**The effective electron mass, minimum direct gap and effective hole mass of crystals that contain arsenic as calculated**

The table below lists the effective electron mass, minimum direct gap and effective hole mass of 9 crystals that contain arsenic, as I calculated them with PBE in GPAW. For the structures I relied on a prior relaxation with r2SCAN. No calculation was needed for the mean atomic mass, since the formula fixes it. Calculations of this kind do not show whether all of these crystals can be made, and some of them exist only on paper.

```
crystal             mean atomic mass (u)  electron mass (mₑ)  minimum direct gap (eV)  hole mass (mₑ)
In7As2P5 (C2)                         79                0.03                     0.31           0.069
AlIn2AsP2 (P3m1)                      66                0.07                     0.65           0.147
Al3Sb2As (I-4m2)                      67                0.13                     0.94           0.185
GaAl3As4 (Cm)                         56                0.13                     1.11           0.236
As2Se3 (Pnma)                         77                0.20                     0.84           0.374
AlAs (zinc blende)                    51                0.31                     2.00           0.237
Tl3AsSe3 (R3m)                       132                0.33                     0.73           0.404
PbSbAsO6 (P312)                       56                0.35                     2.55           0.642
Li2AsPS6 (Cm)                         31                2.19                     1.76           1.073
```

As a rule, the minimum direct gap falls as the mean atomic mass rises in this table, though not in every case. The tendency does not hold for As2Se3 and AlIn2AsP2. The mean atomic mass of As2Se3 is higher (77 u against 66 u), but its minimum direct gap (0.84 eV) is larger than that of AlIn2AsP2 (0.65 eV). Compared with Li2AsPS6, PbSbAsO6 is also out of line. Its mean atomic mass is higher (56 u against 31 u), whereas its minimum direct gap is larger (2.55 eV against 1.76 eV).